# Results for crystals with the rock-salt structure: density and lattice parameter a

We calculate the density and lattice parameter a of 13 crystals with the rock-salt structure with PBE+D4, using VASP 6.6.1, and collect the results in the table below. The formula fixes the mean atomic mass, so this column is not a calculated result.

```
crystal  mean atomic mass (u)  density (g/cm³)  a (Å)
WGe                     128.2             12.7   5.12
HfB                      94.7             11.3   4.80
HgTe                    164.1              9.9   6.04
CdO                      64.2              8.0   4.74
CdSe                     95.7              7.0   5.67
InAs                     94.9              6.9   5.68
SnSe                     98.8              6.2   5.97
CdS                      72.2              6.0   5.43
MnO                      35.5              5.5   4.40
YAs                      81.9              5.1   5.96
RbBr                     82.7              3.3   6.94
AlCl                     31.2              1.9   6.06
LiH                       4.0              0.9   3.95
```

WGe has the highest density in the table (12.7 g/cm³), and LiH has the lowest density (0.9 g/cm³). Crystals with a higher mean atomic mass mostly have a higher density as well. SnSe departs from this tendency. Its mean atomic mass is higher than that of HfB (98.8 u against 94.7 u), but its density is lower (6.2 g/cm³ against 11.3 g/cm³). Density is mean atomic mass over volume per atom. The atoms of SnSe are heavier than those of HfB, but they also take up more room, 26.6 Å³ against 13.8 Å³. This larger volume makes SnSe the less dense crystal. Going down the group in the series CdO 8.0 g/cm³, CdS 6.0 g/cm³, CdSe 7.0 g/cm³, we see no steady trend in the density.